Maximum atomic spin moment and maximum gap near the Fermi level calculated for point defects in crystals that contain gallium

We calculated the maximum atomic spin moment and maximum gap near the Fermi level of 13 point defects in crystals that contain gallium with PBE in SIESTA. The results are collected in the table. Structural relaxation was done separately, with PBEsol, before these calculations.

| crystal | crystal structure | defect | max. spin moment of an atom (μB) | max. gap near the Fermi level (eV) |
|---|---|---|---|---|
| AlGaCu2O4 | P-3m1 | Hg-doped, cell of 32 atoms | 0.1 | 0.9 |
| Sc3GaN4 | P-43m | F interstitial, cell of 33 atoms | 0.1 | 2.6 |
| Sc2AlGaN4 | I-4 | 10% Pb | 0.2 | 1.8 |
| InGaZnO4 | R3m | Hg-doped, cell of 28 atoms | 0.2 | 0.5 |
| ScAl2GaO6 | R3 | Ge-doped, cell of 40 atoms | 0.3 | 2.9 |
| Li2AlGaO4 | C2/m | Al vacancy, cell of 31 atoms | 0.4 | 4.5 |
| GaS | – | As-doped, sheet, cell of 36 atoms | 0.4 | 1.9 |
| Sc2AlGaO6 | R3 | Al vacancy, cell of 39 atoms | 0.4 | 4.1 |
| Y2GaN3 | P3m1 | C-doped, cell of 24 atoms | 0.5 | 0.6 |
| ScZnGaO4 | R3m | Zn vacancy, cell of 27 atoms | 0.5 | 2.6 |
| AlGa2In2P5 | R3m | Ti-doped, cell of 30 atoms | 0.7 | 0.5 |
| Ga3InO6 | Cm | 5.56% N | 0.8 | 1.1 |
| GaN | wurtzite | Mn-doped, cell of 36 atoms | 3.6 | 0.7 |

In this table, the maximum atomic spin moment and the maximum gap near the Fermi level show no clear relation.